Band gap and mean nearest-neighbour distance of single layers

vdW-DF-cx calculations in SIESTA 5.4.2 give the band gap and mean nearest-neighbour distance of the 7 single layers listed here.

```
crystal    band gap (eV)  mean nearest-neighbour distance (Å)
PbI2                2.71                               3.2421
La2TeI2             0.00                               3.2009
In2Te3              0.00                               2.9463
CdBr2               3.57                               2.7902
MoTeSe              1.32                               2.6230
Hg2PI               0.00                               2.6124
NbAlBr2N2           1.08                               2.1979
```

Across this table, mean nearest-neighbour distance and band gap are not clearly related. For the 3 crystals that contain tellurium, the mean band gap is 0.44 eV. For the rest it is 1.84 eV.